Table of calculated effective electron mass and band gap: crystals that contain nitrogen

Calculations with PBEsol in VASP 6.6.1 were carried out for 6 crystals that contain nitrogen. The resulting effective electron mass and band gap are summarized in the table.

| crystal | structure | electron mass (mₑ) | band gap (eV) |
|---|---|---|---|
| ZrZnN2 | Ima2 | 0.889 | 0.8 |
| Ga3B3AsN5 | Cm | 0.397 | 0.6 |
| Al3InN4 | Pm | 0.247 | 2.1 |
| ScGa2N3 | I-4m2 | 0.244 | 1.9 |
| Mg3VN3 | Cmcm | 0.186 | 0.5 |
| Mg3Zn3Ga4N8 | C2 | 0.133 | 1.1 |

Within this set, the band gap cannot be inferred from the effective electron mass, as no clear trend connects the two. Values of the band gap range from 0.5 eV for Mg3VN3 to 2.1 eV for Al3InN4.